### Table of density and volume per atom for crystals that contain magnesium

We computed the density and volume per atom of 7 crystals that contain magnesium at the PET-OMAD-S level in UPET, and the table gathers the values. We include the mean atomic mass for reference. It is obtained from the formula, not computed.

```
crystal              mean atomic mass (u)  density (g/cm³)  volume per atom (Å³)
MgZnMo2O8 (P2)                      34.13             5.22                 10.87
Mg5TeS4 (I4/m)                      37.74             3.28                 19.09
MgNiH2 (P4/mmm)                     21.25             4.23                  8.35
MgPt2 (cubic Laves)                138.16            13.59                 16.88
Mg2PN3 (Cmc2_1)                     20.27             3.10                 10.84
MgZn3Se4 (P-43m)                    67.04             4.78                 23.29
CaMg2As2 (P-3m1)                    47.71             3.46                 22.89
```

Broadly, where the mean atomic mass is higher, the volume per atom is larger too. One departure concerns MgPt2 and CaMg2As2. With 138.16 u, MgPt2 has a higher mean atomic mass than CaMg2As2 with 47.71 u, but its volume per atom is smaller: 16.88 Å³ compared with 22.89 Å³.